## Computed maximum atomic spin moment, band gap on the k-point mesh and formation energy across a set of crystals that contain cobalt

Listed here are 8 crystals that contain cobalt together with their maximum atomic spin moment, band gap on the k-point mesh and formation energy, which were obtained from PBE+U calculations in VASP 6.6.1. Zero stands for any gap under 0.1 eV. Unlike the other columns, the mean atomic mass comes from the formula alone, not from the calculations.

| crystal | structure | mean atomic mass (u) | max. spin moment of an atom (μB) | gap on the k-point mesh (eV) | formation energy (eV/atom) |
|---|---|---|---|---|---|
| GdCoSi2Ge | Cmmm | 69.00 | 6.9 | 0.00 | −0.568 |
| Eu4InCo | F-43m | 130.27 | 6.8 | 0.00 | −0.062 |
| Zn4Fe3CoO8 | C2/m | 38.50 | 3.7 | 0.85 | −1.516 |
| NaCo3O2F6 | P2_1/c | 28.81 | 3.1 | 1.26 | −2.092 |
| SrInCo4O7 | Cmc2_1 | 42.32 | 3.0 | 0.60 | −1.704 |
| CsBaCoO3 | Cmce | 62.86 | 2.9 | 1.57 | −2.013 |
| Na2Zn2Co4O7 | P4_2nm | 34.96 | 2.6 | 0.80 | −1.433 |
| Li2Co2O3 | P4_32_12 | 25.68 | 2.6 | 1.65 | −1.627 |

The lowest formation energy is found for NaCo3O2F6 (−2.092 eV/atom), the highest formation energy for Eu4InCo (−0.062 eV/atom). In most cases, a larger band gap on the k-point mesh goes together with a lower formation energy. One deviation concerns Zn4Fe3CoO8 and SrInCo4O7, where the band gap on the k-point mesh is larger for Zn4Fe3CoO8 (0.85 eV, compared with 0.60 eV for SrInCo4O7) but the formation energy of Zn4Fe3CoO8 (−1.516 eV/atom) is higher than that of SrInCo4O7 (−1.704 eV/atom).